Crystals that contain tellurium compared by band gap and minimum optical phonon frequency

Below are 11 crystals that contain tellurium. For each, the table gives band gap and minimum optical phonon frequency, calculated with PBEsol in VASP.

| crystal | structure | band gap (eV) | min. optical phonon at Γ (cm⁻¹) |
|---|---|---|---|
| Na3TeF | Pm-3m | 2.2 | 108.6 |
| BeTe | wurtzite | 2.1 | 65.6 |
| BaLi3GaTe4 | P-43m | 1.2 | 42.1 |
| CdTeO4 | Pmn2_1 | 1.1 | 49.5 |
| NbAg3Te3Se | R3m | 0.9 | 38.8 |
| NbAu3Te3Se | R3m | 0.8 | 37.0 |
| CdPb3Te4 | R-3m | 0.3 | 40.3 |
| HgPb2TeO6 | Fm-3m | 0.0 | −220.5 |
| Mg5ZnTe6 | P-31m | 0.0 | 44.5 |
| ZnCoTe2 | P-3m1 | 0.0 | 100.2 |
| CoTe | NiAs type | 0.0 | 106.5 |

In this table, band gap and minimum optical phonon frequency show no clear relation. A minus sign marks an imaginary phonon frequency in this table. Such a mode shows that the structure is not stable in this form.